# Band gap, electron affinity and ionisation energy of films with (11-20) faces

We calculated the band gap, electron affinity and ionisation energy of 8 films with (11-20) faces with HSE06, using Quantum ESPRESSO, and collect the values below. Before these calculations, all structures were relaxed with a different method, r2SCAN.

```
crystal	crystal structure	film	band gap (eV)	electron affinity (eV)	ionisation energy (eV)
SrZrO2(11-20)	R3m	5.5 Å	0.30	2.4	2.722
AlBN2(11-20)	P3m1	4.3 Å	3.15	2.5	5.659
CaZn2P2(11-20)	P-3m1	8.0 Å	2.01	2.6	4.557
Al2O3(11-20)	R3m	4.5 Å	4.56	2.9	7.449
YH2Cl(11-20)	P6/mmm	15.2 Å	1.93	3.2	5.122
Al2PN(11-20)	P3m1	6.9 Å	2.42	3.3	5.760
TiSi3C4(11-20)	P3m1	6.3 Å	1.95	3.4	5.374
B2PN(11-20)	R3m	5.8 Å	2.07	3.9	5.944
```

As the band gap grows, the ionisation energy tends to grow with it, though not in every case. Compare AlBN2(11-20) and B2PN(11-20): the band gap is 3.15 eV for AlBN2(11-20) and 2.07 eV for B2PN(11-20), while the ionisation energy is 5.659 eV and 5.944 eV. Against the tendency, the ionisation energy of AlBN2(11-20) is lower. Al2O3(11-20) reaches the highest ionisation energy in the table (7.449 eV), while SrZrO2(11-20) has the lowest (2.722 eV).